For 10 point defects in crystals that contain titanium I have computed the defect formation energy and outward shift of the neighbours with PBE, using Quantum ESPRESSO. The results are collected in the table below.

| crystal | crystal structure | defect | defect formation energy (eV) | mean outward shift of neighbours (Å) |
|---|---|---|---|---|
| KLaTi2O6 | Amm2 | O vacancy (site 3 of 3), cell of 29 atoms | 4.5 | 0.04 |
| Hf2TiVO8 | P2/m | Hf vacancy, cell of 23 atoms | 12.0 | 0.15 |
| Ti4CN3 | R-3m | C vacancy, cell of 31 atoms | 1.0 | 0.08 |
| Ti8Si7Ge | P2/m | Ge-on-Si antisite (site 2 of 5), cell of 32 atoms | 0.2 | 0.03 |
| TiTaRu2 | Heusler | Ta vacancy, cell of 31 atoms | 1.1 | 0.01 |
| Ti4C3N | R-3m | N-on-C antisite (site 1 of 2), cell of 32 atoms | -1.7 | 0.00 |
| Sr3Ti2NbO9 | P4/mmm | O vacancy (site 3 of 4), cell of 29 atoms | 6.1 | -0.04 |
| HfTiC2 | R-3m | Hf vacancy, cell of 27 atoms | 8.7 | 0.07 |
| HfTi2MoC4 | P2/m | C vacancy (next to 1 Hf, 2 Mo and 3 Ti), cell of 31 atoms | -0.3 | 0.12 |
| Ti2P | P-62m | Ti vacancy (11-fold site), cell of 26 atoms | 0.6 | -0.03 |

Of the crystals in the table, the Hf vacancy in Hf2TiVO8 has the highest defect formation energy, 12.0 eV, and the N-on-C antisite in Ti4C3N the lowest, -1.7 eV. For these crystals, outward shift of the neighbours and defect formation energy seem to vary independently of one another. I have separated the 3 crystals that contain oxygen from the rest. Their mean defect formation energy is 7.5 eV, against 1.4 eV for the others. I treat all defects as neutral, and I give their energies for atoms exchanged with the pure elements.